The table lists the electron affinity, mean nearest-neighbour distance, band gap and ionisation energy of 6 films that contain tellurium. All values were calculated with rev-vdW-DF2 in CP2K.

| crystal | crystal structure | film | electron affinity (eV) | mean nearest-neighbour distance (Å) | band gap (eV) | ionisation energy (eV) |
|---|---|---|---|---|---|---|
| ZnTe(110) | zinc blende | 4.3 Å | 3.3 | 2.6086 | 2.21 | 5.47 |
| ZnCdTe2(11-20) | P3m1 | 8.8 Å | 3.7 | 2.6949 | 1.72 | 5.43 |
| Ru2Te3S(010) | – | 13 Å, S at the surface | 5.0 | 2.5549 | 0.16 | 5.19 |
| Ru2Te3Se(010) | – | 13 Å, Se at the surface | 4.9 | 2.5912 | 0.22 | 5.13 |
| GeSnTeSe(11-20) | R3m | 8.5 Å | 4.0 | 2.7416 | 0.78 | 4.81 |
| PdTeSe(11-20) | P3m1 | 3.9 Å | 4.4 | 2.5689 | 0.27 | 4.62 |

Rank the crystals by electron affinity, then by band gap. The second ranking is the first one turned around. Ru2Te3S(010) has the largest electron affinity in the table, 5.0 eV. The smallest electron affinity belongs to ZnTe(110), with 3.3 eV.